# Formation energy and mean nearest-neighbour distance of crystals of four elements

The table lists the formation energy and mean nearest-neighbour distance of 11 crystals of four elements, as calculated with PBEsol in Quantum ESPRESSO.

```
crystal             formation energy (eV/atom)  mean nearest-neighbour distance (Å)
Ca3Hf4SnO12 (Im-3)                      -3.238                                2.151
HfTi2WO8 (P2)                           -2.877                                1.959
Ti2NbWO8 (P2/m)                         -2.693                                1.966
Sr2GaSbO6 (Fm-3m)                       -2.278                                2.130
HfCd2SnO6 (R3)                          -2.041                                2.084
Ti2Ta2CN3 (Cm)                          -1.241                                2.045
Ca6AsPN2 (Pmn2_1)                       -1.157                                2.496
TaVCN (R3m)                             -0.897                                2.098
TiTaSi3Ge (C222)                        -0.564                                2.533
Nb2Mo2As3C (P3m1)                       -0.331                                2.440
CdCu2GeTe4 (Ama2)                       -0.060                                2.579
```

CdCu2GeTe4 has the highest formation energy of the table, -0.060 eV/atom, and Ca3Hf4SnO12 the lowest, -3.238 eV/atom. Where the formation energy is higher, the mean nearest-neighbour distance is usually larger too.

Ti2Ta2CN3 does not follow this tendency. Compared with Ca3Hf4SnO12, it has the higher formation energy (-1.241 eV/atom against -3.238 eV/atom), but the smaller mean nearest-neighbour distance (2.045 Å against 2.151 Å). The mean formation energy is -2.625 eV/atom for the 5 crystals that contain oxygen and -0.708 eV/atom for all others in the table.

Some of these crystals are hypothetical, and calculations of this kind do not show whether all of them can be made.